### Calculated effective electron mass and band gap of single layers

The table below gives the effective electron mass and band gap of 6 single layers, all calculated with PBEsol in FLEUR MaX-R8.1. All structures used here had first been relaxed with r2SCAN.

| crystal | electron mass (mₑ) | band gap (eV) |
|---|---|---|
| CdF2 | 0.550 | 3.842 |
| CdBr2 | 0.364 | 3.232 |
| GaInSe2 | 0.153 | 1.459 |
| PdS2 | 0.755 | 1.182 |
| CdCl2 | 0.460 | 3.890 |
| PbI2 | 0.266 | 2.445 |

Of the crystals listed, CdCl2 has the largest band gap, at 3.890 eV, and PdS2 the smallest, at 1.182 eV. The band gap and the effective electron mass show no clear relation in this table.